### Computed maximum atomic spin moment and gap between filled and empty levels for point defects in crystals that contain silicon

The table below lists the maximum atomic spin moment and gap between filled and empty levels of 6 point defects in crystals that contain silicon, all calculated with PBEsol0 in VASP 6.6.1. For the record, r2SCAN was used to relax the crystal structures before these values were calculated.

```
crystal	crystal structure	defect	max. spin moment of an atom (μB)	gap between filled and empty levels (eV)
Si3Sn3N8	P-6	C-doped, cell of 28 atoms	0.4	2.9
Si3N4	I-43d	Si vacancy, cell of 27 atoms	0.5	2.1
Si3Ge3N8	C2	Nb-doped, cell of 28 atoms	0.7	2.1
Si7Ge	P-4m2	Co-doped, cell of 32 atoms	1.4	0.0
CdSiP2	I-42d	V-doped, cell of 40 atoms	2.5	1.9
SiGe2	C2/m	12.5% Mn	3.9	0.0
```

On the whole, gap between filled and empty levels and maximum atomic spin moment pull in opposite directions here: where the gap between filled and empty levels is larger, the maximum atomic spin moment is usually smaller. Counterexample: V-doped CdSiP2, gap between filled and empty levels 1.9 eV, maximum atomic spin moment 2.5 μB, against Co-doped Si7Ge, gap between filled and empty levels 0.0 eV, maximum atomic spin moment 1.4 μB. The gap between filled and empty levels is larger for V-doped CdSiP2, the maximum atomic spin moment larger. Of the crystals listed, 3 contain nitrogen. Their mean gap between filled and empty levels is 2.4 eV, while the others have a mean of 0.6 eV.